Calculated with optB88-vdW in SIESTA: density and band gap of 8 crystals that contain selenium.

```
crystal,structure,density (g/cm³),band gap (eV)
Hg7Se3S4,R3m,7.36,0.0
Re2W2Te7Se,Pm,8.99,0.0
ZrHf2Se6,P-31m,6.61,0.5
Zn2HgSe2S,I-4m2,6.07,0.5
Cd3Se2S,I4/mmm,6.50,0.0
Ni2P2Se3S3,R3,4.15,0.5
MnBi2Se4,R-3m,6.87,0.6
Ti3ReSe3S5,P3m1,4.97,0.0
```

Re2W2Te7Se has the highest density in the table, 8.99 g/cm³. Ni2P2Se3S3 has the lowest, 4.15 g/cm³. No clear link between density and band gap appears here.